Table of density and lattice parameter a: crystals of the ReO3 type

The table gives density and lattice parameter a for 7 crystals of the ReO3 type, calculated with PET-MAD-S 1.6 in UPET 0.3.1. Mean atomic mass is not a calculated result. It follows from the formula.

```
crystal,density (g/cm³),a (Å),mean atomic mass (u)
WSe3,5.977,4.8895,105.2
BiCl3,3.325,5.4008,78.8
WS3,4.590,4.6619,70.0
ReO3,7.398,3.7461,58.6
Cu3N,6.324,3.7736,51.2
SbF3,3.479,4.4022,44.7
InF3,4.044,4.1320,43.0
```

BiCl3 has the largest lattice parameter a in the table, at 5.4008 Å, and ReO3 the smallest, at 3.7461 Å. On the whole, the density is lower where the lattice parameter a is larger. One exception: WSe3 has a larger lattice parameter a than SbF3, 4.8895 Å against 4.4022 Å, but a higher density, 5.977 g/cm³ against 3.479 g/cm³.